Crystals of space group Cmc2_1, static permittivity and volume per atom

Computed with PBEsol (VASP): static permittivity and volume per atom for 9 crystals of space group Cmc2_1.

```
crystal    static relative permittivity  volume per atom (Å³)
Li2AgI3                             5.4                32.296
Na2GeO3                             6.1                13.912
Si2N2O                              6.2                12.000
Mg2CdSeS2                           7.8                24.334
NaSi2N3                             8.5                10.627
LiSi2N3                             8.8                 9.733
Al2InN3                            10.2                11.927
Si2P2O                             10.5                18.005
Li2S3                              10.8                18.055
```

Li2AgI3 tops the table in volume per atom with 32.296 Å³, while LiSi2N3 sits at the bottom with 9.733 Å³. The volume per atom says little about the static permittivity here. Similar volume per atom does not mean similar static permittivity: Si2N2O and Al2InN3 have 12.000 Å³ and 11.927 Å³, but 6.2 and 10.2.